The table lists the elastic constant C12, volume per atom, band gap and effective electron mass of 13 crystals that contain oxygen, calculated with PBE in the unnamed code.

```
crystal       structure  C12 (GPa)  volume per atom (Å³)  band gap (eV)  electron mass (mₑ)
SnSiO4              I-4       -4.9                 18.49           3.20                 0.6
BaHfAl2O6        P4/mmm      161.6                 10.69           2.11                 0.6
Zn2AlGaIn2O8        R3m      123.0                 11.86           1.37                 0.2
La2Si2O7          Fd-3m      137.8                 11.60           3.77                 0.3
TiO2             P3_221       56.7                 20.09           3.37                 1.2
KNbO3               R3m       69.5                 13.42           2.50                 0.9
AlGaTeO6        P-42_1m      140.6                 10.40           1.29                 0.3
HfSi2SnO8         I-4m2       50.9                 11.06           2.62                 0.4
Sc4Se3O3            R32       90.3                 17.42           0.59                 2.1
SrCaO2             R-3m       54.0                 15.77           3.41                 0.5
Ba2SrHf3O9       P4/mmm       77.8                 14.69           3.65                 0.5
SnO2             P3_121       11.4                 18.46           1.90                 0.4
TaAgO3            Fd-3m       95.8                 14.59           0.96                 0.4
```

Crystals with a higher elastic constant C12 mostly have a smaller volume per atom. Compare Sc4Se3O3 and HfSi2SnO8. The elastic constant C12 is 90.3 GPa for Sc4Se3O3 and 50.9 GPa for HfSi2SnO8, and the volume per atom is 17.42 Å³ for Sc4Se3O3 and 11.06 Å³ for HfSi2SnO8. The crystal with the higher elastic constant C12 thus has the larger volume per atom, against the tendency.

As a rule, PBE band gaps fall short of measured band gaps. Caveat: these results do not establish that every crystal here can be made. Some exist only on paper.